### Calculated work function, layer spacing and interlayer binding energy of sheets that contain tellurium

The table below gives the work function, layer spacing and interlayer binding energy of 7 sheets that contain tellurium, all calculated with PBE+D3(BJ) in VASP.

```json
[
  {"crystal": "VTe2", "form": "turned 180°, Te over Te", "work function (eV)": 4.522, "layer spacing (Å)": 7.3785, "binding energy of the two layers (J/m²)": 0.3689},
  {"crystal": "HfTe2", "form": "parallel, Te over Te", "work function (eV)": 4.720, "layer spacing (Å)": 7.3702, "binding energy of the two layers (J/m²)": 0.3001},
  {"crystal": "TiTe2", "form": "parallel, Te over Te", "work function (eV)": 4.798, "layer spacing (Å)": 7.2896, "binding energy of the two layers (J/m²)": 0.3499},
  {"crystal": "ZrTe2", "form": "parallel, Te over a deeper Te", "work function (eV)": 4.881, "layer spacing (Å)": 6.6032, "binding energy of the two layers (J/m²)": 0.5384},
  {"crystal": "SiTe2", "form": "parallel, Te over Si", "work function (eV)": 4.792, "layer spacing (Å)": 6.5834, "binding energy of the two layers (J/m²)": 0.3817},
  {"crystal": "HfTeSe", "form": "turned 180°, Te over Te", "work function (eV)": 4.804, "layer spacing (Å)": 6.4724, "binding energy of the two layers (J/m²)": 0.4161},
  {"crystal": "PtTe2", "form": "parallel, Te over a deeper Te", "work function (eV)": 4.264, "layer spacing (Å)": 5.1870, "binding energy of the two layers (J/m²)": 0.7194}
]
```

The work function ranges from 4.264 eV for PtTe2 up to 4.881 eV for ZrTe2. The interlayer binding energy and the work function seem to vary quite independently of each other in these crystals.